This entry covers 6 crystals that contain tellurium. Their net spin moment per atom and density of states near the Fermi level come from LDA calculations run in SIESTA. The crystal structures were relaxed with rVV10 before these calculations. The mean atomic mass needs no calculation, since the formula alone fixes it.

| crystal | structure | mean atomic mass (u) | net moment per atom (μB) | DOS within 0.2 eV of the Fermi level (states/eV per atom) |
|---|---|---|---|---|
| V2Pb2Te5 | P-3m1 | 128.3 | 0.46 | 0.83 |
| TaCrTe2Se2 | P-6m2 | 107.7 | 0.31 | 0.81 |
| TaMnTe2Se2 | P-6m2 | 108.2 | 0.44 | 0.74 |
| MgTiSnTe4 | R3m | 100.2 | 0.05 | 0.54 |
| Mn2Pb2Te5 | P-3m1 | 129.1 | 0.90 | 0.36 |
| Cr2Pb2Te5 | P-3m1 | 128.5 | 0.70 | 0.32 |

Every crystal holds the same place in the order by net spin moment per atom as in the order by mean atomic mass. The largest net spin moment per atom belongs to Mn2Pb2Te5, and the smallest to MgTiSnTe4.

These results do not settle whether each crystal can be made in practice, and some of the crystals are purely hypothetical.